Shear modulus, minimum direct gap and elastic constant C44 across crystals that contain cadmium

This table holds shear modulus, minimum direct gap and elastic constant C44 for 11 crystals that contain cadmium. The values come from r2SCAN calculations in VASP 6.6.1.

```json
[
  {"crystal": "CdGeP2", "structure": "I-42d", "shear modulus (GPa)": 39.2, "minimum direct gap (eV)": 1.2, "C44 (GPa)": 52.9},
  {"crystal": "Cd3SeS2", "structure": "P-3m1", "shear modulus (GPa)": 36.8, "minimum direct gap (eV)": 0.9, "C44 (GPa)": 38.5},
  {"crystal": "Cd3PbTe4", "structure": "P-43m", "shear modulus (GPa)": 3.9, "minimum direct gap (eV)": 1.7, "C44 (GPa)": 3.1},
  {"crystal": "KCdF3", "structure": "cubic perovskite", "shear modulus (GPa)": 24.0, "minimum direct gap (eV)": 5.6, "C44 (GPa)": 14.2},
  {"crystal": "TiCdCu2Se4", "structure": "I-42m", "shear modulus (GPa)": 17.1, "minimum direct gap (eV)": 0.8, "C44 (GPa)": 20.4},
  {"crystal": "Cd2HgTe3", "structure": "P3m1", "shear modulus (GPa)": 14.0, "minimum direct gap (eV)": 0.4, "C44 (GPa)": 12.1},
  {"crystal": "Cd4SeS3", "structure": "P3m1", "shear modulus (GPa)": 16.3, "minimum direct gap (eV)": 1.3, "C44 (GPa)": 14.2},
  {"crystal": "CdSnP2", "structure": "I-42d", "shear modulus (GPa)": 31.8, "minimum direct gap (eV)": 0.8, "C44 (GPa)": 43.4},
  {"crystal": "Al2CdSe4", "structure": "spinel", "shear modulus (GPa)": 29.1, "minimum direct gap (eV)": 2.1, "C44 (GPa)": 47.2},
  {"crystal": "Mg3CdTe4", "structure": "P-43m", "shear modulus (GPa)": 13.8, "minimum direct gap (eV)": 2.4, "C44 (GPa)": 19.4},
  {"crystal": "Mg2CdTe2Se", "structure": "P3m1", "shear modulus (GPa)": 14.9, "minimum direct gap (eV)": 1.7, "C44 (GPa)": 12.9}
]
```

The minimum direct gap does not follow the shear modulus in any clear way here. The minimum direct gap is largest for KCdF3 (5.6 eV) and smallest for Cd2HgTe3 (0.4 eV).